**Results for sheets that contain niobium: mean nearest-neighbour distance and minimum direct gap**

Here the calculated mean nearest-neighbour distance and minimum direct gap are shown for 9 sheets that contain niobium. The values come from PBEsol calculations carried out in GPAW.

\begin{tabular}{lrr}
\hline
crystal & mean nearest-neighbour distance (Å) & minimum direct gap (eV) \\
\hline
NbReSe4 & 2.514 & 1.34 \\
NbSeSBr2 & 2.442 & 1.45 \\
NaNbCl6 & 2.402 & 2.30 \\
NbSeSCl2 & 2.377 & 1.44 \\
NbHgSeS2 & 2.333 & 1.35 \\
YNbBr2N2 & 2.301 & 0.89 \\
LuNbBr2N2 & 2.283 & 0.78 \\
NbInBr2N2 & 2.260 & 1.30 \\
ScNbBr2N2 & 2.247 & 0.77 \\
\hline
\end{tabular}

The two ends of the minimum direct gap column are NaNbCl6, whose value of 2.30 eV is the largest, and ScNbBr2N2, whose value of 0.77 eV is the smallest. Across most of the table, the crystals with a larger minimum direct gap are also the ones with a larger mean nearest-neighbour distance. This does not hold for NaNbCl6 and NbReSe4. Although NaNbCl6 has the larger minimum direct gap of the two (2.30 eV against 1.34 eV), its mean nearest-neighbour distance is smaller, at 2.402 Å against 2.514 Å. If only the 4 crystals that contain nitrogen are considered, the mean minimum direct gap is 0.94 eV. The remaining crystals give a mean of 1.58 eV.